**Defect formation energy, density of states near the Fermi level and maximum shift of a host atom for a set of point defects in crystals that contain magnesium**

For 14 point defects in crystals that contain magnesium, the defect formation energy, density of states near the Fermi level and maximum shift of a host atom were calculated with PBEsol using the unnamed code. The results are collected in the following table.

| crystal | crystal structure | defect | defect formation energy (eV) | DOS within 0.4 eV of the Fermi level (states/eV per atom) | max. shift of a host atom (Å) |
|---|---|---|---|---|---|
| MgGeSbN | P3m1 | Ge interstitial, cell of 37 atoms | 0.936 | 0.144 | 3.707 |
| Mg3MnZn2O6 | P3m1 | Mg vacancy (site 1 of 3), cell of 35 atoms | 5.510 | 0.116 | 0.768 |
| MgAl3B8 | Pmmm | C interstitial, cell of 49 atoms | 3.359 | 0.107 | 0.741 |
| Ba4Mg2In2Si3Ge | Fmm2 | Mg interstitial, cell of 25 atoms | 0.110 | 0.368 | 0.613 |
| MgHf2IN3 | P4/mmm | N interstitial, cell of 29 atoms | 1.532 | 0.123 | 0.464 |
| MgCd3Se4 | R-3m | Mg interstitial, cell of 33 atoms | 0.060 | 0.087 | 0.396 |
| Li4MgHg2Ge | R3m | Li vacancy (next to 3 Ge, 4 Hg, 4 Li and 3 Mg), cell of 31 atoms | 1.021 | 0.267 | 0.299 |
| MgTiCo6C2 | P4/mmm | Ti-on-Mg antisite, cell of 40 atoms | −0.832 | 0.610 | 0.223 |
| Mg3HfNi8 | R3m | Ni-on-Mg antisite (next to 3 Hf, 1 Mg and 12 Ni), cell of 36 atoms | 0.601 | 0.955 | 0.178 |
| Mg4Pd3 | R-3 | Pd-on-Mg antisite (next to 7 Mg and 7 Pd), cell of 28 atoms | 1.806 | 0.397 | 0.167 |
| La6MgAl | P4/mmm | Mg vacancy, cell of 31 atoms | 1.696 | 1.340 | 0.096 |
| CaMg2 | P6_3/mmc | Mg-on-Ca antisite, cell of 36 atoms | 0.188 | 0.647 | 0.078 |
| MgNbPt2 | P4/mmm | Nb-on-Mg antisite, cell of 32 atoms | 1.544 | 0.554 | 0.050 |
| Mg3Sn | P6_3/mmc | Sn vacancy, cell of 23 atoms | 1.584 | 0.429 | 0.048 |

On the whole, the maximum shift of a host atom is smaller where the density of states near the Fermi level is higher, though the tendency is not strict. Comparing the Ge interstitial in MgGeSbN with the Mg interstitial in MgCd3Se4 gives a counterexample. The density of states near the Fermi level is higher for the Ge interstitial in MgGeSbN (0.144 states/eV per atom against 0.087 states/eV per atom), while the maximum shift of a host atom is larger (3.707 Å against 0.396 Å). Likewise, the Ni-on-Mg antisite in Mg3HfNi8 does not follow the tendency when set beside the Sn vacancy in Mg3Sn. Its density of states near the Fermi level is higher (0.955 states/eV per atom against 0.429 states/eV per atom for the Sn vacancy in Mg3Sn), and yet its maximum shift of a host atom (0.178 Å) is larger than that of the Sn vacancy in Mg3Sn (0.048 Å).

The energies listed are those of neutral defects, referenced to atoms exchanged with the pure elements.